# Calculated change in volume per atom and distance to the site's neighbours of point defects in crystals that contain tin

The table below lists the calculated change in volume per atom and distance to the site's neighbours of 10 point defects in crystals that contain tin. All values were obtained with PBEsol in Quantum ESPRESSO.

```
crystal    crystal structure                                         defect  change in volume (%)  mean distance to neighbours (Å)
Sn4PbTe5              I4/mmm                                         25% Sb                −0.589                           3.1416
SnSiO4                  Cmmm                      F-doped, cell of 24 atoms                 3.107                           1.7386
Cu2ZnSnS4              I-42m                                       12.5% Mn                 1.663                           2.3412
Ca6GeSnO2              Fm-3m                      P-doped, cell of 40 atoms                −0.422                           3.3489
HgPtSn          half-Heusler                     Zn-doped, cell of 24 atoms                 0.337                           2.7777
Si2GeSn                P-4m2  25% Mg, +2% biaxial strain in the (001) plane                 0.855                           2.5906
Ge5Sn7                  Pmm2                                         20% As                 0.832                           2.6002
Mg2GeSnO6                 R3                     Sb-doped, cell of 40 atoms                 4.709                           2.2846
BaSn5                 P6/mmm                                         20% Ge                −4.338                           2.9665
Si2Sn                   P3m1                                         25% Sb                 0.169                           2.5911
```

The largest distance to the site's neighbours in the table belongs to P-doped Ca6GeSnO2, at 3.3489 Å, and the smallest to F-doped SnSiO4, at 1.7386 Å. The change in volume per atom and the distance to the site's neighbours tend to move in opposite directions: a larger change in volume per atom usually comes with a smaller distance to the site's neighbours. Not every pair follows the rule. For P-doped Ca6GeSnO2 the change in volume per atom is −0.422 % and for BaSn5 with 20% Ge it is −4.338 %, yet the distance to the site's neighbours of P-doped Ca6GeSnO2 (3.3489 Å) is larger than that of BaSn5 with 20% Ge (2.9665 Å).